## A table of crystals that contain nickel with their elastic constant C13, bulk modulus and elastic constant C33

Using VASP 6.6.1 with PBEsol, the elastic constant C13, bulk modulus and elastic constant C33 were calculated for each of 8 crystals that contain nickel, and the table records the results.

<table>
<tr><th>crystal</th><th>structure</th><th>C13 (GPa)</th><th>bulk modulus (GPa)</th><th>C33 (GPa)</th></tr>
<tr><td>TaNi2Si2</td><td>I4/mmm</td><td>172.0</td><td>217.8</td><td>334</td></tr>
<tr><td>Zn2Ni2SbAs</td><td>P4mm</td><td>87.2</td><td>128.1</td><td>214</td></tr>
<tr><td>NiIr2Si6</td><td>I4/mmm</td><td>173.7</td><td>185.4</td><td>235</td></tr>
<tr><td>Co2NiAg</td><td>P4/mmm</td><td>146.5</td><td>189.9</td><td>259</td></tr>
<tr><td>FeNiSe2</td><td>P-3m1</td><td>102.3</td><td>147.8</td><td>237</td></tr>
<tr><td>Co2NiMo2Si4</td><td>P3m1</td><td>149.7</td><td>203.0</td><td>334</td></tr>
<tr><td>CaCoNiGe2</td><td>I-4m2</td><td>78.9</td><td>100.3</td><td>158</td></tr>
<tr><td>NbAl3Ni2</td><td>P4/mmm</td><td>134.6</td><td>166.4</td><td>212</td></tr>
</table>

The highest bulk modulus in the table belonged to TaNi2Si2, at 217.8 GPa, while CaCoNiGe2 had the lowest bulk modulus, at 100.3 GPa. When the crystals were compared by bulk modulus and by elastic constant C33, a higher bulk modulus was mostly matched by a higher elastic constant C33. This did not hold for NiIr2Si6 and FeNiSe2. Although the bulk modulus was higher for NiIr2Si6 (185.4 GPa) than for FeNiSe2 (147.8 GPa), the elastic constant C33 of NiIr2Si6 (235 GPa) was lower than that of FeNiSe2 (237 GPa). Averaged over the 3 crystals that contain silicon, the bulk modulus was 202.1 GPa. The remaining crystals averaged 146.5 GPa.